**Results for point defects in crystals that contain sulfur: outward shift of the neighbours, defect formation energy and maximum shift of a host atom**

The table below lists outward shift of the neighbours, defect formation energy and maximum shift of a host atom for 14 point defects in crystals that contain sulfur, all calculated with PBEsol in VASP 6.6.1.

| crystal | crystal structure | defect | mean outward shift of neighbours (Å) | defect formation energy (eV) | max. shift of a host atom (Å) |
|---|---|---|---|---|---|
| Cd4Te2SeS | Pmm2 | Se-on-Te antisite, cell of 32 atoms | −0.1 | −0.411 | 0.138 |
| NiS | P4_2/mmc | S vacancy, cell of 31 atoms | 0.0 | 2.689 | 0.066 |
| Cd4SeS3 | P3m1 | Se-on-S antisite (site 2 of 3), cell of 32 atoms | 0.1 | 0.159 | 0.104 |
| KCu3S2 | C2/m | Cu vacancy (10-fold site), cell of 35 atoms | −0.1 | 0.212 | 0.457 |
| FeRuS4 | P2/m | Fe-on-Ru antisite, +1.5% biaxial strain in the (010) plane, cell of 24 atoms | −0.1 | −0.008 | 0.066 |
| Mn2FeSe2S | P3m1 | Se vacancy (next to 3 Fe and 3 Mn), cell of 23 atoms | 0.1 | 2.057 | 0.504 |
| Cd2HgS3 | P3m1 | Cd vacancy (site 2 of 2), cell of 23 atoms | −0.1 | 3.702 | 0.195 |
| SiSn3S8 | – | Si-on-Sn antisite (site 1 of 2), sheet, cell of 24 atoms | −0.2 | −0.417 | 0.217 |
| Zn3Cd2S5 | R3m | Zn vacancy (site 3 of 3), cell of 29 atoms | 0.0 | 4.002 | 0.262 |
| ZnCd3S4 | P-43m | Zn vacancy, cell of 31 atoms | −0.1 | 4.239 | 0.067 |
| ZnS | R3m | Zn vacancy (site 6 of 7), cell of 41 atoms | −0.1 | 4.116 | 0.122 |
| Zn2Cd2TeSe2S | P3m1 | Zn vacancy (next to 3 S and 1 Se), cell of 31 atoms | 0.0 | 2.930 | 0.356 |
| MgZnCd2S4 | P3m1 | Zn vacancy, +0.5% biaxial strain in the (0001) plane, cell of 31 atoms | 0.1 | 4.032 | 0.299 |
| Cd6Te2Se3S | P3m1 | Se-on-Cd antisite (site 1 of 6), cell of 36 atoms | 0.0 | 3.115 | 0.153 |

The highest defect formation energy in the table belongs to the Zn vacancy in ZnCd3S4 (4.239 eV), the lowest to the Si-on-Sn antisite in SiSn3S8 (−0.417 eV). There is no obvious pattern linking the outward shift of the neighbours to the defect formation energy in these results.

A note on conventions: the defects are neutral, and atoms are exchanged with the pure elements.